**Young's modulus and bulk modulus of crystals of two elements**

For this part of the report we calculated the Young's modulus and bulk modulus of 13 crystals of two elements using r2SCAN in VASP, and the results are collected in the table.

```
crystal,structure,Young's modulus (GPa),bulk modulus (GPa)
Ba3N,P6_3/mcm,12.20,13.0
CsCl,rock salt,16.40,14.8
TlAs,zinc blende,56.03,46.0
ThY,P4/mmm,74.27,46.4
PtTe2,Pa-3,79.03,99.7
PdSe,rock salt,82.97,120.6
CdPd,P4/mmm,113.18,129.5
Si3Sn,Cmcm,129.60,78.3
MnPt,R-3m,155.83,168.2
Co3Ni,Cu3Au type,238.56,213.7
TiN,zinc blende,240.55,214.7
NbP,NiAs type,275.99,190.0
VMo3,Fm-3m,283.61,257.3
```

Looking at the Young's modulus, the two ends are VMo3 (283.61 GPa) and Ba3N (12.20 GPa). Most of the time, the crystals whose bulk modulus is higher are also the ones whose Young's modulus is higher. This does not hold for PdSe and Si3Sn, though: the bulk modulus of PdSe is higher (120.6 GPa compared with 78.3 GPa), yet its Young's modulus is lower than that of Si3Sn (82.97 GPa compared with 129.60 GPa).